We worked through 16 point defects in crystals that contain nitrogen in SevenNet, computing the distance to the site's neighbours and change in volume per atom of each with SevenNet-0, and the results went into the table below.

| crystal | crystal structure | defect | mean distance to neighbours (Å) | change in volume (%) |
|---|---|---|---|---|
| Al6GaN7 | R3m | 4.17% Si | 1.81 | −0.038 |
| Al3B5N8 | Cm | Ge-doped, cell of 32 atoms | 1.82 | 0.247 |
| MgGeN2 | R3m | C-doped, cell of 64 atoms | 1.86 | 0.292 |
| Si3Ge3N8 | R-3m | 12.5% C | 1.94 | 2.239 |
| Al2InPN2 | P3m1 | C-doped, cell of 24 atoms | 1.94 | 0.147 |
| AlGaAsN | P3m1 | 25% C | 1.95 | −0.411 |
| Al2Ga2InN5 | Cm | 10% C | 1.99 | 1.324 |
| Sc2InN3 | P-3m1 | Si-doped, +3% biaxial strain in the (0001) plane, cell of 24 atoms | 2.06 | −2.346 |
| CrMoN2 | P6_3/mmc | 25% Ti | 2.08 | −0.286 |
| AlBN2 | Pmc2_1 | 12.5% Hg | 2.14 | 3.066 |
| HfN | zinc blende | Ta-doped, cell of 32 atoms | 2.19 | −0.491 |
| Sc5AlN6 | C2/m | O-doped, cell of 24 atoms | 2.26 | −0.333 |
| YScN2 | P3m1 | 16.7% Zr | 2.31 | −1.708 |
| WN | P6_3/mmc | Sb-doped, cell of 32 atoms | 2.46 | 2.381 |
| YN | rock salt | O-doped, cell of 32 atoms | 2.50 | −0.390 |
| Sc2GaN3 | Immm | 16.7% Si | 2.67 | 15.925 |

Put side by side, change in volume per atom and distance to the site's neighbours showed no clear relation for these crystals. We grouped together the 4 crystals that contain gallium. Their change in volume per atom averaged 4.200 %, while the other crystals averaged 0.235 %. The largest change in volume per atom in the table belonged to Sc2GaN3 with 16.7% Si (15.925 %), and the smallest change in volume per atom belonged to Si-doped Sc2InN3 (−2.346 %).